### Entropy at 298 K and bulk modulus for crystals of space group P6_3/mmc

This table holds calculated entropy at 298 K and bulk modulus of 10 crystals of space group P6_3/mmc. Method: PET-OMAD-S, program: UPET 0.3.1.

```
crystal  entropy at 298 K (J/(K·mol of atoms))  bulk modulus (GPa)
BaLiSb                                      41                  31
Na3As                                       40                  23
BaLiAs                                      38                  36
Pd                                          36                 198
BaO                                         35                  59
BaLiP                                       34                  39
LiZn3                                       33                  66
GaAgO2                                      23                 148
OsB2                                        15                 304
C                                            3                 429
```

A lower entropy at 298 K is mostly found in crystals whose bulk modulus is higher. An exception: Pd has a higher bulk modulus than BaLiP (198 GPa against 39 GPa), while its entropy at 298 K is higher (36 J/(K·mol of atoms) against 34 J/(K·mol of atoms)).